This table holds mean nearest-neighbour distance, density and effective electron mass for 8 crystals that contain tantalum, all calculated in VASP at the r2SCAN level.

| crystal | mean nearest-neighbour distance (Å) | density (g/cm³) | electron mass (mₑ) |
|---|---|---|---|
| LaTa2AlO8 (Cm) | 1.917 | 6.287 | 1.04 |
| LaScTaNbO8 (I-4) | 1.958 | 6.480 | 2.64 |
| LaY3Ta2Nb2O16 (C2) | 1.963 | 6.598 | 3.30 |
| KNaTa2O6 (P4/mmm) | 2.150 | 6.887 | 0.42 |
| BaLi2Ta2O7 (I4/mmm) | 2.047 | 7.186 | 0.45 |
| LaScTa2O8 (I-4) | 1.962 | 7.452 | 3.08 |
| LaTaO4 (Cmc2_1) | 2.024 | 7.749 | 1.51 |
| TaFeBi (half-Heusler) | 2.616 | 13.433 | 0.38 |

The highest density in the table belongs to TaFeBi (13.433 g/cm³), the lowest to LaTa2AlO8 (6.287 g/cm³). As a rule, the density is higher in crystals whose mean nearest-neighbour distance is larger. KNaTa2O6 and LaScTa2O8 break the pattern. Mean nearest-neighbour distance: 2.150 Å for KNaTa2O6, 1.962 Å for LaScTa2O8. Density: 6.887 g/cm³ for KNaTa2O6, 7.452 g/cm³ for LaScTa2O8, so the density of KNaTa2O6 is lower. Mean density: 6.913 g/cm³ for the 5 crystals that contain lanthanum, 9.169 g/cm³ for the rest.